This table holds 12 point defects in crystals that contain lanthanum. Each row gives the change in volume per atom, substitution energy and density of states near the Fermi level, calculated with PBE in VASP.

| crystal | crystal structure | defect | change in volume (%) | substitution energy (eV) | DOS within 0.4 eV of the Fermi level (states/eV per atom) |
|---|---|---|---|---|---|
| LaRuSi | P4/nmm | As-doped, cell of 24 atoms | 0.1 | -0.20 | 0.679 |
| LaIrSi3 | I4mm | Ba-doped, cell of 25 atoms | 1.3 | 1.53 | 0.316 |
| LaAl2Ge2 | P-3m1 | Ba-doped, cell of 30 atoms | 1.4 | 0.64 | 0.342 |
| LaC2 | I4/mmm | Ba-doped, cell of 24 atoms | 3.3 | 1.30 | 0.326 |
| LaB4C2 | Amm2 | Hf-doped, cell of 28 atoms | -1.2 | 2.58 | 0.189 |
| LaRu2P2 | I4/mmm | Ba-doped, cell of 25 atoms | 2.5 | 0.99 | 0.511 |
| LaSi2 | I4_1/amd | Hf-doped, cell of 30 atoms | -2.7 | 2.20 | 0.526 |
| La3Y | P6_3/mmc | Ca-doped, cell of 24 atoms | 0.8 | 0.12 | 1.758 |
| La2PN | R-3m | Pr-doped, cell of 28 atoms | -0.8 | -0.22 | 0.276 |
| LaSe | rock salt | S-doped, cell of 32 atoms | -0.7 | -0.28 | 0.621 |
| LaRu2Si2 | I4/mmm | Pt-doped, cell of 25 atoms | 0.0 | -0.74 | 0.468 |
| LaAgPbSb | P4/nmm | Zn-doped, cell of 32 atoms | -0.3 | -0.14 | 0.556 |

Hf-doped LaSi2 shows the smallest change in volume per atom, -2.7 %. Ba-doped LaC2 shows the largest, 3.3 %. The change in volume per atom neither rises nor falls in any clear way with the substitution energy here. The defects have no charge, and their energies assume exchange of atoms with the pure elements.